### Table of mean nearest-neighbour distance and ionisation energy for sheets that contain selenium

Using SIESTA and PBEsol, we calculated the mean nearest-neighbour distance and ionisation energy of 13 sheets that contain selenium, and the table that follows lists them for each crystal.

```
crystal       mean nearest-neighbour distance (Å)  ionisation energy (eV)
Bi2TeSe2                                    2.956                   6.063
GeBiSbTe2Se2                                2.905                   5.690
CdSe                                        2.743                   5.268
ZrSe2                                       2.689                   5.694
ZrHfSe4                                     2.667                   5.579
As4Se4I2BrCl                                2.595                   5.377
ZrPtSe4                                     2.587                   5.065
WMoSe4                                      2.544                   5.436
GeSe                                        2.539                   4.519
WSeS                                        2.458                   5.567
MoSeS                                       2.451                   5.728
PdSe2                                       2.442                   5.462
WMo2Se2S4                                   2.427                   5.596
```

If you compare the mean nearest-neighbour distance with the ionisation energy, you will not find a consistent pattern in this table. As for the mean nearest-neighbour distance, the two ends of the range are marked by Bi2TeSe2 with 2.956 Å and by WMo2Se2S4 with 2.427 Å.